Here we collect calculated defect formation energy, maximum shift of a host atom and outward shift of the neighbours for 16 point defects in crystals that contain germanium. The calculations used MACE-MPA-0 and were run in MACE 0.3.16.

```
crystal     crystal structure                                                                                     defect  defect formation energy (eV)  max. shift of a host atom (Å)  mean outward shift of neighbours (Å)
SiGeO4                   Cmmm                     Ge vacancy, −2.25% biaxial strain in the (001) plane, cell of 23 atoms                          10.2                          0.106                                  0.04
SiGe5N8                   I-4                                                 Ge vacancy (site 2 of 2), cell of 27 atoms                           8.3                          0.409                                  0.08
Ti4Si7Ge                   C2                                                 Ti vacancy (site 3 of 3), cell of 23 atoms                           3.4                          0.171                                 −0.06
WSiGe                    Cmmm                                 Si-on-W antisite (next to 4 Ge and 6 Si), cell of 36 atoms                           3.3                          0.105                                  0.06
Si2Ge3                    R3m                                                 Si vacancy (site 3 of 4), cell of 29 atoms                           2.6                          1.896                                 −0.52
Si2GeN4                    Cc                                                  N vacancy (site 2 of 4), cell of 27 atoms                           2.5                          0.187                                 −0.10
Si2Ge                      Cm                                       Ge vacancy (next to 2 Ge and 2 Si), cell of 23 atoms                           2.4                          0.364                                 −0.24
Si5GeC6                  P3m1                                                         C-on-Ge antisite, cell of 48 atoms                           2.3                          0.264                                 −0.26
Si3Ge5                   P3m1                                                 Ge vacancy (site 1 of 5), cell of 31 atoms                           2.2                          2.097                                 −0.61
Si15Ge                     Cm                                               Si vacancy (site 12 of 15), cell of 47 atoms                           2.2                          0.428                                 −0.30
SiGe                     P3m1                                                 Si vacancy (site 3 of 6), cell of 35 atoms                           2.1                          1.943                                 −0.56
SiGe7                    P3m1                                                 Ge vacancy (site 2 of 7), cell of 31 atoms                           1.8                          0.369                                 −0.30
Ge2SnTe2Se                 Cm                                          Te-on-Ge antisite (site 2 of 2), cell of 24 atoms                           0.7                          0.231                                  0.11
GeSnSb4Te8                P-1                                                 Sb vacancy (site 1 of 2), cell of 27 atoms                           0.4                          0.199                                 −0.05
GeSiC2                   P3m1  Si-on-Ge antisite (site 1 of 2), −1% biaxial strain in the (0001) plane, cell of 32 atoms                          −1.5                          0.068                                 −0.06
SiGeSn2O8                P2/m                                                        Si-on-Ge antisite, cell of 48 atoms                          −2.5                          0.101                                 −0.09
```

The outward shift of the neighbours ranges from −0.61 Å for the Ge vacancy in Si3Ge5 to 0.11 Å for the Te-on-Ge antisite in Ge2SnTe2Se. Crystals with a larger maximum shift of a host atom mostly have a smaller outward shift of the neighbours, though this is a tendency and not a strict rule. The Ge vacancy in SiGe5N8 and the N vacancy in Si2GeN4 go against this trend. The Ge vacancy in SiGe5N8 has the larger maximum shift of a host atom of the two (0.409 Å against 0.187 Å), yet its outward shift of the neighbours (0.08 Å) is larger than that of the N vacancy in Si2GeN4 (−0.10 Å).